# Calculated change in volume per atom, distance to the site's neighbours and substitution energy of antimony-doped crystals

This table holds calculated change in volume per atom, distance to the site's neighbours and substitution energy for 15 antimony-doped crystals. The method was PET-OMAD-S, run in UPET 0.3.1.

```
crystal    crystal structure                      defect  change in volume (%)  mean distance to neighbours (Å)  substitution energy (eV)
Mo5Si3                I4/mcm  Sb-doped, cell of 48 atoms                 1.443                             2.65                      3.11
NiMoP                  P-62m  Sb-doped, cell of 27 atoms                 3.352                             2.39                      2.98
Si7SnC8                F-43m  Sb-doped, cell of 32 atoms                 2.484                             2.10                      2.87
Si3GeSnC3               P3m1  Sb-doped, cell of 32 atoms                 2.878                             2.22                      2.04
Ni4Si3Ge                  R3  Sb-doped, cell of 32 atoms                 2.754                             2.60                      1.54
CdTe             zinc blende  Sb-doped, cell of 32 atoms                -0.104                             2.73                      1.26
CdPbTeSe                 R3m  Sb-doped, cell of 28 atoms                -0.337                             3.04                      1.11
Al4AsP3                  R3m  Sb-doped, cell of 32 atoms                 1.537                             2.57                      1.05
Hg4Te3Se               P-43m  Sb-doped, cell of 32 atoms                 0.782                             2.71                      0.87
SiGe                    Pmm2  Sb-doped, cell of 24 atoms                 2.272                             2.60                      0.82
Si5Ge7                    C2  Sb-doped, cell of 36 atoms                 1.505                             2.62                      0.73
MoSn3S8                 R-3m  Sb-doped, cell of 24 atoms                 3.275                             2.56                      0.29
Si5Sn3                    P1  Sb-doped, cell of 32 atoms                 2.154                             2.75                      0.26
GeSn                wurtzite  Sb-doped, cell of 36 atoms                 1.512                             2.84                      0.07
Ti2Sn               P6_3/mmc  Sb-doped, cell of 36 atoms                -0.067                             2.90                     -0.25
```

Sb-doped CdPbTeSe has the largest distance to the site's neighbours in the table, at 3.04 Å. Sb-doped Si7SnC8 has the smallest, at 2.10 Å. Crystals with a larger distance to the site's neighbours mostly have a smaller change in volume per atom. Sb-doped MoSn3S8 is an exception. Its distance to the site's neighbours is larger than that of Sb-doped Si7SnC8, 2.56 Å against 2.10 Å. Yet its change in volume per atom is larger, 3.275 % against 2.484 %. Another counterexample is Sb-doped Si5Sn3 compared with Sb-doped Mo5Si3. Sb-doped Si5Sn3 has the larger distance to the site's neighbours (2.75 Å vs. 2.65 Å). Its change in volume per atom is larger (2.154 % vs. 1.443 %). Averaged over the 3 crystals that contain tellurium, the distance to the site's neighbours is 2.83 Å. Averaged over the others, it is 2.57 Å. Sb-doped Al4AsP3 and Sb-doped MoSn3S8 have nearly the same distance to the site's neighbours, 2.57 Å and 2.56 Å. Their change in volume per atom differs clearly, 1.537 % against 3.275 %.